# Crystals of space group R3m and their minimum direct gaps

We look at the minimum direct gaps of 7 crystals of space group R3m. The numbers are calculated, not measured. The method is PBE+D3(BJ), and the program is VASP. The mean atomic mass is not a calculated result. It follows directly from the formula. A caution applies here. The calculations say nothing about whether each crystal can be made. Some are known only on paper.

| crystal | minimum direct gap (eV) | mean atomic mass (u) |
|---|---|---|
| InBi3Te3Se3 | 0.5 | 136 |
| KYI2F2 | 0.7 | 70 |
| NaYI2F2 | 0.7 | 67 |
| ZnCdTe2 | 0.7 | 108 |
| ZnAl2S4 | 1.0 | 35 |
| ZrCl2 | 1.5 | 54 |
| LiYI2F2 | 1.6 | 65 |

The mean atomic mass and the minimum direct gap tend to move in opposite directions. A higher mean atomic mass mostly comes with a smaller minimum direct gap. One exception is LiYI2F2 against ZnAl2S4. LiYI2F2 has the higher mean atomic mass (65 u against 35 u). Yet its minimum direct gap is larger: 1.6 eV against 1.0 eV. The largest minimum direct gap in the table is that of LiYI2F2. The smallest is that of InBi3Te3Se3.